Calculations with HSE06 in the unnamed code provided the band gaps of 9 crystals that contain mercury, which are summarized in the table below. Before these calculations, all structures were relaxed with PBE. Only the mean atomic mass is not a calculated quantity here. It is fixed by the formula.

| crystal | band gap (eV) | mean atomic mass (u) |
|---|---|---|
| ZnCd4Hg3Se8 (Cm) | 0.80 | 109.28 |
| Mg7HgSe2S6 (Cm) | 2.84 | 45.06 |
| HgTe (zinc blende) | 0.00 | 164.09 |
| CdHg3Te4 (P-43m) | 0.20 | 153.07 |
| ZnBe3Hg2Te6 (P3m1) | 1.36 | 104.93 |
| Hg2SnF6 (P-31m) | 1.44 | 70.43 |
| ZnHg2S3 (Imm2) | 1.08 | 93.79 |
| Hg4GeSnSe8 (C2) | 1.07 | 116.10 |
| ZnHgTeSe (R3m) | 0.51 | 118.14 |

At the upper end of the band gap column stands Mg7HgSe2S6 with 2.84 eV. At the lower end stands HgTe with 0.00 eV. The mean atomic mass and the band gap tend to move in opposite directions: a higher mean atomic mass usually comes with a smaller band gap. Not every pair follows the rule. For ZnBe3Hg2Te6 the mean atomic mass is 104.93 u and for ZnHg2S3 it is 93.79 u, yet the band gap of ZnBe3Hg2Te6 (1.36 eV) is larger than that of ZnHg2S3 (1.08 eV). Averaged over the 4 crystals that contain tellurium, the band gap is 0.52 eV. For the remaining crystals the average is 1.45 eV.